Crystals that contain vanadium: density of states near the Fermi level and formation energy

This page collects calculated density of states near the Fermi level and formation energy for 6 crystals that contain vanadium. The calculations were carried out in VASP 6.6.1 at the PBEsol level. The mean atomic mass column is obtained from the formula alone, not from the calculations.

| crystal | DOS within 0.2 eV of the Fermi level (states/eV per atom) | formation energy (eV/atom) | mean atomic mass (u) |
|---|---|---|---|
| VPt4Si3 (Pm) | 0.60 | -0.534 | 114.4 |
| ZrVSiGe (Pm) | 0.70 | -0.544 | 60.7 |
| HfV2C3 (P-3m1) | 0.39 | -0.620 | 52.7 |
| ZrV2C3 (I4/mmm) | 0.56 | -0.470 | 38.2 |
| V3Zn (Pmm2) | 1.20 | 0.110 | 54.6 |
| Ti4VCN4 (Immm) | 0.45 | -1.629 | 31.0 |

In general, the formation energy is higher where the density of states near the Fermi level is higher. An exception is found for ZrVSiGe and ZrV2C3: the density of states near the Fermi level of ZrVSiGe is higher (0.70 states/eV per atom against 0.56 states/eV per atom), yet its formation energy is lower (-0.544 eV/atom against -0.470 eV/atom).